**A comparison of lattice parameter a and Fermi velocity in crystals of the CsCl type**

Calculations with PBEsol in VASP provided the lattice parameter a and Fermi velocity of 9 crystals of the CsCl type, which are presented in the following table.

```
crystal   a (Å)  mean Fermi velocity (×10⁵ m/s)
InSn     3.7382                            13.3
InPb     3.8227                            13.2
InGe     3.5204                            12.4
AgSn     3.4905                            12.1
PdPt     3.0979                             5.2
HfSn     3.4981                             3.7
AgPt     3.1593                             3.6
HfPb     3.5623                             3.4
CeMg     3.7550                             0.9
```

The lattice parameter a ranges from 3.0979 Å for PdPt to 3.8227 Å for InPb. Taken across the table, lattice parameter a and Fermi velocity vary without any evident pattern between them. Averaged over the 3 crystals that contain indium, the lattice parameter a is 3.6938 Å. The remaining crystals average 3.4272 Å. Moving down the group for the element that varies gives InGe 3.5204 Å, InSn 3.7382 Å, InPb 3.8227 Å, with an increase in lattice parameter a at every step. For InSn the lattice parameter a is 3.7382 Å, for CeMg it is 3.7550 Å, practically the same. Their Fermi velocity, however, is 13.3 ×10⁵ m/s and 0.9 ×10⁵ m/s respectively.